Crystals of three elements: computed formation energy and degree of spin polarisation near the Fermi level

The following formation energy and degree of spin polarisation near the Fermi level of 6 crystals of three elements were calculated with the unnamed code at the r2SCAN level.

```
crystal            formation energy (eV/atom)  degree of spin polarisation (%)
Pr3CdC (Pm-3m)                        -0.3309                             75.7
NbNiGe2 (P4/nmm)                      -0.3740                             30.8
Al2FeNi5 (I4/mmm)                     -0.3691                             52.0
TiCoF6 (Fm-3m)                        -3.0903                            100.0
Eu3BiP (P-6m2)                        -0.9294                             97.1
VNiO3 (R-3)                           -2.0208                            100.0
```

The formation energy ranges from -3.0903 eV/atom for TiCoF6 to -0.3309 eV/atom for Pr3CdC. In general, the formation energy is lower where the degree of spin polarisation near the Fermi level is higher. Pr3CdC and NbNiGe2 go against this tendency: Pr3CdC has the higher degree of spin polarisation near the Fermi level (75.7 % against 30.8 %), yet its formation energy is higher (-0.3309 eV/atom against -0.3740 eV/atom).